## Calculated electron affinity, ionisation energy and minimum direct gap of sheets that contain iodine

We ran r2SCAN+rVV10 calculations in VASP for 10 sheets that contain iodine and report their electron affinity, ionisation energy and minimum direct gap in the following table. The crystal structures were relaxed beforehand with PBE+D3(BJ), a different method from the one used for these values.

| crystal | form | electron affinity (eV) | ionisation energy (eV) | minimum direct gap (eV) |
|---|---|---|---|---|
| Li4I2O | single layer | 1.1 | 6.289 | 5.342 |
| AuI | 2 layers | 3.3 | 5.072 | 2.074 |
| PbI2 | 4 layers | 3.8 | 6.402 | 2.631 |
| BiI3 | single layer | 3.8 | 6.738 | 3.027 |
| CdGeI4 | 3 layers | 3.9 | 6.052 | 2.594 |
| AgI | 3 layers | 3.9 | 5.753 | 1.852 |
| BiSbI6 | 3 layers | 3.9 | 6.327 | 2.426 |
| SbAsI6 | single layer | 3.9 | 6.204 | 2.315 |
| CdI2 | 4 layers | 4.0 | 6.571 | 2.752 |
| BiSbSe2I2 | 2 layers | 4.6 | 6.272 | 1.688 |

The highest ionisation energy belongs to BiI3, at 6.738 eV. The lowest belongs to AuI, at 5.072 eV. As a rule, the minimum direct gap tends to be larger where the ionisation energy is higher. Against the tendency, the minimum direct gap of PbI2 is smaller than that of Li4I2O (2.631 eV against 5.342 eV), even though PbI2 has the higher ionisation energy (6.402 eV against 6.289 eV). Li4I2O and BiSbI6 have nearly the same ionisation energy (6.289 eV and 6.327 eV), but clearly different minimum direct gap: 5.342 eV against 2.426 eV.